## Crystals of four elements compared by Debye temperature and elastic constant C33

What follows is a table of 20 crystals of four elements. For each, the Debye temperature and elastic constant C33 come from calculations with PET-MAD-S 1.6, carried out in UPET.

| crystal | elastic Debye temperature (K) | C33 (GPa) |
|---|---|---|
| K2ZnCdP2 (P-6m2) | 308 | 47.04 |
| NaAsTeSe (R3m) | 188 | 52.60 |
| MgAg2GeSe4 (I-4) | 184 | 55.32 |
| MgPb3Te2Se2 (R3m) | 180 | 62.02 |
| Cu2HgPbS4 (I-42m) | 218 | 82.43 |
| CdCu2SiSe4 (I-4) | 248 | 82.92 |
| AlGa2BiAs2 (I-4m2) | 281 | 88.00 |
| MgZnCd2S4 (P3m1) | 261 | 109.85 |
| Mg3Zn3SeS5 (P3m1) | 334 | 114.87 |
| Ga3InSb2P2 (R3m) | 286 | 119.56 |
| Zn3Be2SeS4 (I-4m2) | 424 | 120.36 |
| AuPdSnSb (P3m1) | 151 | 142.67 |
| Ga2InB2As5 (I-4m2) | 379 | 153.63 |
| TaSi4Ge4C (R3m) | 319 | 184.21 |
| Cd2SiGeO6 (R3) | 478 | 260.50 |
| TiAlRhRu (P4mm) | 484 | 363.02 |
| CuPtIrRu (P3m1) | 351 | 373.84 |
| K2TaSbO6 (P4/mmm) | 638 | 403.85 |
| Si3GeSn2N8 (R3m) | 784 | 547.57 |
| Nb2WCN2 (P3m1) | 650 | 684.75 |

Crystals with a higher elastic constant C33 tend to have a higher Debye temperature as well. Compare AuPdSnSb and K2ZnCdP2: the elastic constant C33 is higher for AuPdSnSb (142.67 GPa, against 47.04 GPa), while the Debye temperature is lower (151 K, against 308 K).